# Table of Debye temperature, shear modulus and mean nearest-neighbour distance for crystals of four elements

In this exercise we work with 19 crystals of four elements, whose Debye temperature, shear modulus and mean nearest-neighbour distance were computed at the PBE level in the unnamed code. Only the mean atomic mass was obtained without calculation, simply from the formula.

\begin{tabular}{lrrrr}
\hline
crystal & elastic Debye temperature (K) & shear modulus (GPa) & mean nearest-neighbour distance (Å) & mean atomic mass (u) \\
\hline
LaInCu2O4 (C2/m) & 284.9 & 26 & 1.95 & 55.60 \\
BaMnBiP (I4/mmm) & 226.9 & 28 & 2.89 & 108.06 \\
CaTiTeO2 (P3m1) & 320.7 & 30 & 2.22 & 49.51 \\
AlIn3As2P2 (R3m) & 289.7 & 31 & 2.53 & 72.90 \\
Sc4Se2SO3 (C2) & 376.4 & 34 & 2.27 & 41.78 \\
AlGa2SbAs2 (Pm) & 305.2 & 35 & 2.51 & 73.01 \\
Zn2Ge2As3P (C2) & 334.5 & 40 & 2.42 & 66.47 \\
CaAl2Ga2O7 (P-1) & 475.0 & 41 & 1.83 & 28.79 \\
Al2Ga2As3P (Fmm2) & 374.8 & 42 & 2.43 & 56.14 \\
Li4Zn4As3P (P-43m) & 397.6 & 43 & 2.54 & 45.42 \\
ZnAlTlO4 (R3m) & 388.8 & 50 & 1.98 & 51.53 \\
MgZn3Sn2O8 (R-3m) & 434.8 & 51 & 2.03 & 41.85 \\
Sr2ZrTiO6 (Amm2) & 447.9 & 52 & 2.07 & 41.03 \\
BeAlGaO4 (P2\_1/m) & 595.4 & 57 & 1.73 & 24.24 \\
KHf2AlO6 (Fm-3m) & 462.7 & 69 & 2.23 & 51.91 \\
Si6Ge2SnC3 (Cm) & 556.3 & 72 & 2.07 & 39.04 \\
ScAlSi2O7 (C2) & 711.7 & 75 & 1.70 & 21.83 \\
Ba3Zr2SnO9 (Cmmm) & 504.0 & 90 & 2.27 & 57.14 \\
La2YAl3O9 (P-3m1) & 659.3 & 118 & 2.04 & 39.44 \\
\hline
\end{tabular}

Shear modulus and Debye temperature tend to move together here, a higher shear modulus mostly coming with a higher Debye temperature. Against the tendency, ZnAlTlO4 combines a higher shear modulus than CaAl2Ga2O7 (50 GPa against 41 GPa) with a Debye temperature that is lower (388.8 K against 475.0 K). At the top of the range stands La2YAl3O9, with a shear modulus of 118 GPa. At the bottom stands LaInCu2O4, with 26 GPa.